Listed are 10 crystals that contain platinum with their elastic constant C11 and density, all calculated with PBE as implemented in the unnamed plane-wave code.

| crystal | structure | C11 (GPa) | density (g/cm³) |
|---|---|---|---|
| Rb2PtBr3Cl3 | R3m | 17.57 | 4.1 |
| Cs4PtRhF12 | P-3m1 | 34.03 | 4.8 |
| ZnPtF6 | R-3 | 54.56 | 5.8 |
| NiPtF6 | R-3 | 68.55 | 6.0 |
| LuScPt2Bi2 | R3m | 150.15 | 11.8 |
| TiPt | CsCl type | 153.12 | 12.6 |
| Pt2SiGe | P4/mmm | 179.29 | 13.2 |
| ZnAgPt2 | P4/mmm | 263.46 | 15.0 |
| MnFePt6 | Fm-3m | 307.73 | 17.7 |
| PtRu5 | P-6m2 | 530.01 | 13.8 |

As a rule, though not strictly, elastic constants C11 and densities rise together in this table. Compare PtRu5 with ZnAgPt2: the elastic constant C11 is 530.01 GPa against 263.46 GPa, while the density is 13.8 g/cm³ against 15.0 g/cm³, so the density of PtRu5 is lower despite its higher elastic constant C11.